## Table of crystals of three elements with their maximum zone-centre phonon frequency without LO shift, minimum optical phonon frequency, band gap and volume per atom

Below you'll find maximum zone-centre phonon frequency without LO shift, minimum optical phonon frequency, band gap and volume per atom for 14 crystals of three elements. These are calculated values (WC, run in SIESTA 5.4.2).

\begin{tabular}{lrrrr}
\hline
crystal & max. phonon at Γ, no LO shift (cm⁻¹) & min. optical phonon at Γ (cm⁻¹) & band gap (eV) & volume per atom (Å³) \\
\hline
Na6TeC (Pmmm) & 315 & -64.27 & 0.00 & 31.9 \\
Cd2PbS3 (Cmmm) & 303 & -108.01 & 0.00 & 24.6 \\
Zn2TeSe (P4/mmm) & 175 & 36.13 & 0.00 & 21.1 \\
LiAlS2 (P3m1) & 561 & 80.32 & 1.42 & 19.8 \\
PbZrO3 (P4mm) & 567 & -40.30 & 2.15 & 14.4 \\
FeRuS4 (P2/m) & 489 & 180.45 & 0.71 & 14.3 \\
ZrSO (P4/nmm) & 569 & 167.91 & 0.61 & 13.6 \\
LuScO3 (I4/mcm) & 923 & -357.87 & 0.76 & 13.0 \\
Sr2SiO4 (I4/mmm) & 622 & 150.96 & 4.23 & 12.0 \\
Mg2SnO4 (spinel) & 685 & 141.19 & 1.82 & 11.5 \\
ScGaO3 (R-3c) & 641 & -116.39 & 2.97 & 11.5 \\
ZrTiN2 (P4/mmm) & 580 & 226.57 & 0.00 & 10.8 \\
ScAlO3 (R-3) & 692 & 235.37 & 4.50 & 10.1 \\
LiAlO2 (R-3m) & 724 & 268.85 & 6.15 & 8.2 \\
\hline
\end{tabular}

Going up in volume per atom, the maximum zone-centre phonon frequency without LO shift mostly goes down: a larger volume per atom tends to come with a lower maximum zone-centre phonon frequency without LO shift. One exception is LuScO3 compared with ZrTiN2: the volume per atom of LuScO3 is larger (13.0 Å³ against 10.8 Å³), but its maximum zone-centre phonon frequency without LO shift is higher, at 923 cm⁻¹ against 580 cm⁻¹.

Na6TeC also goes against the trend when compared with Zn2TeSe. Its volume per atom is larger at 31.9 Å³ against 21.1 Å³, while its maximum zone-centre phonon frequency without LO shift is higher at 315 cm⁻¹ against 175 cm⁻¹. LuScO3 has the highest maximum zone-centre phonon frequency without LO shift in the table (923 cm⁻¹), and Zn2TeSe has the lowest maximum zone-centre phonon frequency without LO shift (175 cm⁻¹).

WC band gaps are typically on the small side compared with measurements. Negative entries in the phonon table are the usual way of listing imaginary frequencies, so any of them means this form of the structure is not stable.